Table of distance to the site's neighbours, change in volume per atom and substitution energy for vanadium-doped crystals

Calculated values of distance to the site's neighbours, change in volume per atom and substitution energy are given below for 13 vanadium-doped crystals. All calculations were performed with PET-OMAD-S in UPET.

```
crystal,crystal structure,defect,mean distance to neighbours (Å),change in volume (%),substitution energy (eV)
TaSiC2,P3m1,"V-doped, cell of 36 atoms",1.983,0.198,0.068
TaW2Mo2C5,P3m1,"V-doped, cell of 40 atoms",2.165,-0.588,0.042
NbC,rock salt,"V-doped, cell of 32 atoms",2.171,-1.163,0.600
TiS,NiAs type,"V-doped, cell of 36 atoms",2.420,-0.611,1.192
HfB2,P6/mmm,"V-doped, cell of 24 atoms",2.438,-2.535,1.254
TiCoNiSi3,R3m,"V-doped, −1% biaxial strain in the (0001) plane, cell of 24 atoms",2.555,-0.656,0.402
TiNiSi2,Pmmm,"V-doped, cell of 32 atoms",2.558,-0.745,0.605
WSi2,I4/mmm,"V-doped, −2.4% biaxial strain in the (001) plane, cell of 27 atoms",2.561,-0.250,-0.460
W4Si5Ge3,Cm,"V-doped, cell of 36 atoms",2.625,-0.444,-0.547
NbSi2,P6_422,"V-doped, cell of 27 atoms",2.640,-1.415,0.407
Ti3Mn8Al,P3m1,"V-doped, cell of 36 atoms",2.739,-0.571,0.532
TaNbAl12Mo2,Pmmm,"V-doped, cell of 32 atoms",2.752,-0.320,-0.078
TaNbCr4,F-43m,"V-doped, cell of 24 atoms",2.841,-1.227,0.461
```

The substitution energy is highest for V-doped HfB2 and lowest for V-doped W4Si5Ge3, with values of 1.254 eV and -0.547 eV respectively. In general, the substitution energy is lower where the change in volume per atom is larger. An exception is seen for V-doped TiS and V-doped NbSi2: V-doped TiS has the larger change in volume per atom of the two (-0.611 % against -1.415 %), yet its substitution energy is higher (1.192 eV against 0.407 eV). The mean substitution energy is -0.322 eV for the 3 crystals that contain tungsten and 0.544 eV for all others. The defect energies refer to the pure elements as the source and sink of exchanged atoms. The defects are neutral.